For 6 crystals of space group Pc that contain nitrogen, the mean nearest-neighbour distance, effective hole mass and lattice parameter c given below were computed with VASP at the PBE level.

```
crystal,mean nearest-neighbour distance (Å),hole mass (mₑ),c (Å)
Ga3AlN4,1.93,0.491,6.0967
Ga3InN4,1.99,0.305,6.2983
TaNbN2,2.22,0.178,5.5522
MgZnSi2N4,1.83,1.148,8.1482
Cd2SiGeN4,1.92,1.152,5.5494
Cd2SiSnN4,1.96,0.433,5.7181
```

The data indicate an inverse tendency: where the mean nearest-neighbour distance is larger, the effective hole mass is mostly smaller. One departure from the trend concerns Cd2SiGeN4 and MgZnSi2N4: the mean nearest-neighbour distance of Cd2SiGeN4 is larger (1.92 Å versus 1.83 Å), yet its effective hole mass (1.152 mₑ) is larger than that of MgZnSi2N4 (1.148 mₑ).

For the 3 entries that contain silicon, the mean effective hole mass amounts to 0.911 mₑ, as against 0.325 mₑ for the rest. The mean nearest-neighbour distance of Ga3AlN4 (1.93 Å) is close to that of Cd2SiGeN4 (1.92 Å), whereas their effective hole mass values, 0.491 mₑ and 1.152 mₑ, are distinctly different. The effective hole mass ranges from 0.178 mₑ for TaNbN2 to 1.152 mₑ for Cd2SiGeN4.